## A table of crystals of three elements with their density of states near the Fermi level and net spin moment per atom

The values in the table were not taken from experiment but calculated with LDA in GPAW 26.7.0: they gave the density of states near the Fermi level and net spin moment per atom of 11 crystals of three elements. Before these calculations, the crystal structures had been relaxed with r2SCAN.

| crystal | DOS within 0.2 eV of the Fermi level (states/eV per atom) | net moment per atom (μB) |
|---|---|---|
| Mn5FeSn2 (Amm2) | 1.116 | 2.188 |
| Mn5FeGe2 (Amm2) | 1.294 | 1.681 |
| TaAlCo6 (P-6m2) | 1.431 | 0.659 |
| In2Co3Bi2 (C2/m) | 0.955 | 0.368 |
| HfTiF6 (Fm-3m) | 0.703 | 0.250 |
| Cs2MoBr6 (Fm-3m) | 0.699 | 0.222 |
| Hf4CrN5 (I4/m) | 0.458 | 0.216 |
| CoPtMo2 (P3m1) | 1.056 | 0.183 |
| Sr2VO4 (I4/mmm) | 0.339 | 0.112 |
| TiNbO4 (I-4m2) | 0.743 | 0.088 |
| Al4Co2Ni (Cm) | 0.589 | 0.034 |

Of all entries, Mn5FeSn2 had the largest net spin moment per atom (2.188 μB) and Al4Co2Ni the smallest net spin moment per atom (0.034 μB). As a rule, though not without exceptions, the crystals with the larger net spin moment per atom were also those with the higher density of states near the Fermi level. This did not hold for HfTiF6 and CoPtMo2. Although the net spin moment per atom was larger for HfTiF6 (0.250 μB) than for CoPtMo2 (0.183 μB), the density of states near the Fermi level of HfTiF6 (0.703 states/eV per atom) was lower than that of CoPtMo2 (1.056 states/eV per atom). Likewise, Hf4CrN5 did not follow the pattern. Its net spin moment per atom was 0.216 μB, larger than the 0.088 μB of TiNbO4, while its density of states near the Fermi level was 0.458 states/eV per atom and thus lower than the 0.743 states/eV per atom found for TiNbO4.